## Calculated minimum direct gap and ionisation energy of films with (10-10) faces

Below we give the minimum direct gap and ionisation energy for 11 films with (10-10) faces, as calculated with LAK in VASP. The crystal structures come from a prior relaxation with PBE.

```
crystal          crystal structure                     film  minimum direct gap (eV)  ionisation energy (eV)
LiMgP(10-10)                 P-62m                   22.7 Å                     1.29                     4.0
Pb6SeS5(10-10)               P-3m1                    3.7 Å                     1.36                     4.7
InSb(10-10)               wurtzite                   16.2 Å                     0.66                     4.7
SiC(10-10)                  P6_3mc         10.7 Å, H-capped                     3.39                     5.3
AlN(10-10)                wurtzite                   13.5 Å                     3.28                     5.9
MgTe(10-10)                      –  12 Å, Te at the surface                     3.12                     6.1
AlP(10-10)                wurtzite                   16.8 Å                     2.65                     6.1
Mg3Te2Se(10-10)                  –  12 Å, Se at the surface                     3.22                     6.1
ZnS(10-10)                wurtzite                    6.7 Å                     3.07                     6.4
Na2LiF3(10-10)               P-3m1                   11.0 Å                     5.92                     7.2
LuF3(10-10)                  P-3m1                   13.4 Å                     7.64                     9.5
```

The minimum direct gap and the ionisation energy follow a common trend: where the minimum direct gap is larger, the ionisation energy is usually higher too. Compared with ZnS(10-10), SiC(10-10) has a larger minimum direct gap (3.39 eV against 3.07 eV), yet a lower ionisation energy (5.3 eV against 6.4 eV), contrary to the trend.

We find a further counterexample in AlN(10-10) and MgTe(10-10). With 3.28 eV, AlN(10-10) has the larger minimum direct gap, while MgTe(10-10) reaches 3.12 eV. The ionisation energy of AlN(10-10), however, is lower, at 5.9 eV compared with 6.1 eV for MgTe(10-10). LuF3(10-10) has the largest minimum direct gap in the table (7.64 eV), and InSb(10-10) has the smallest minimum direct gap (0.66 eV).